What follows is a set of 9 crystals that contain sodium, with the Poisson's ratio, longitudinal speed of sound, minimum optical phonon frequency and shear modulus of each worked out by calculation with PBEsol in VASP.

| crystal | structure | Poisson's ratio | longitudinal speed of sound (km/s) | min. optical phonon at Γ (cm⁻¹) | shear modulus (GPa) |
|---|---|---|---|---|---|
| Na4HgAs2 | R-3m | 0.290 | 3.1 | 30.87 | 10.8 |
| Na2Ag2TeSe | P4mm | 0.317 | 3.2 | 46.50 | 15.2 |
| Na2PtH6 | Fm-3m | 0.229 | 3.3 | 139.66 | 16.8 |
| NaLiAg2Se2 | P4mm | 0.349 | 3.3 | 42.36 | 14.5 |
| NaZn3 | Cu3Au type | 0.322 | 3.6 | 73.27 | 18.0 |
| Cs2NaScF6 | Fm-3m | 0.274 | 3.9 | 74.37 | 21.1 |
| K2NaRhF6 | Fm-3m | 0.284 | 4.7 | -59.95 | 24.3 |
| NaNbO3 | R3c | 0.301 | 6.4 | 82.42 | 53.9 |
| NaLi5P2 | P3m1 | 0.200 | 6.9 | 116.19 | 27.6 |

As a loose trend, the longitudinal speed of sound is higher in those crystals whose shear modulus is higher. One pair that breaks the pattern is Na2Ag2TeSe and NaLiAg2Se2. Although Na2Ag2TeSe has a higher shear modulus (15.2 GPa, compared with 14.5 GPa for NaLiAg2Se2), its longitudinal speed of sound is lower (3.2 km/s, compared with 3.3 km/s). The shear modulus spans the range from 10.8 GPa for Na4HgAs2 to 53.9 GPa for NaNbO3.

Some of the phonon frequencies in the table are listed as negative. These are imaginary frequencies, and they show that the structure is not stable as it stands. Calculations of this kind cannot tell us whether all of these crystals can actually be made, and some of them exist only on paper.